## Point defects in crystals that contain strontium and their distance to the site's neighbours and change in volume per atom

Below, 11 point defects in crystals that contain strontium are listed together with their distance to the site's neighbours and change in volume per atom. All values were computed in LAMMPS 22 Jul 2025 with rigid-ion Morse.

| crystal | crystal structure | defect | mean distance to neighbours (Å) | change in volume (%) |
|---|---|---|---|---|
| Sr2TiO4 | I4/mmm | Zr-doped, cell of 35 atoms | 2.0673 | 2.8 |
| SrTiO3 | cubic perovskite | Zr-doped, cell of 35 atoms | 2.0688 | 2.7 |
| Sr2GeO4 | Ama2 | Ba-doped, cell of 28 atoms | 2.7315 | 2.6 |
| Sr3Ca2O5 | C2/m | Ba-doped, cell of 30 atoms | 2.6234 | 1.4 |
| Sr2ZrSnO6 | I4/m | Ba-doped, cell of 30 atoms | 2.8485 | 1.0 |
| SrCaTi2O6 | I-42m | Ba-doped, cell of 40 atoms | 2.7846 | 1.0 |
| BaSrTiSnO6 | F-43m | Mg-doped, cell of 40 atoms | 2.7627 | −0.2 |
| Sr3Ti2O7 | I4/mmm | Ca-doped, cell of 48 atoms | 2.7393 | −0.5 |
| Sr2ZrTiO6 | I4/m | Ca-doped, cell of 40 atoms | 2.8267 | −0.8 |
| SrO | rock salt | Ca-doped, cell of 32 atoms | 2.4829 | −1.3 |
| SrSnO3 | Imma | Ge-doped, cell of 30 atoms | 1.9258 | −2.6 |

Distance to the site's neighbours and change in volume per atom do not appear to be related in any clear way here. A similar distance to the site's neighbours does not imply a similar change in volume per atom: Ba-doped Sr2GeO4 and Ca-doped Sr3Ti2O7 agree closely in distance to the site's neighbours (2.7315 Å and 2.7393 Å), yet their changes in volume per atom are 2.6 % and −0.5 %. The largest distance to the site's neighbours in the table belongs to Ba-doped Sr2ZrSnO6 (2.8485 Å), the smallest distance to the site's neighbours to Ge-doped SrSnO3 (1.9258 Å).